Computed values for crystals of space group P3m1: degrees of spin polarisation near the Fermi level

Calculated degrees of spin polarisation near the Fermi level are given for 10 crystals of space group P3m1. The calculations were done with r2SCAN+rVV10 in VASP 6.6.1. Relaxation of the structures was done beforehand, with rev-vdW-DF2. The mean atomic mass is fixed by the formula. It is not obtained from the calculations.

```
crystal    mean atomic mass (u)  degree of spin polarisation (%)
HfReTe4                     146                               15
Re2Te3Se                    139                               65
NbReTe4                     132                               13
VPtSnSe6                     93                               73
VPbAsN                       87                               25
PdReSe2S2                    86                               81
TiReSe2S2                    76                               61
ReSnS4                       72                               63
MnSnN2                       50                               45
ZrNbVS6                      47                               42
```

For these crystals, the degree of spin polarisation near the Fermi level cannot be told from the mean atomic mass. No clear relation is found. VPbAsN and PdReSe2S2 have nearly the same mean atomic mass: 87 u and 86 u. Their degree of spin polarisation near the Fermi level differs clearly, 25 % against 81 %.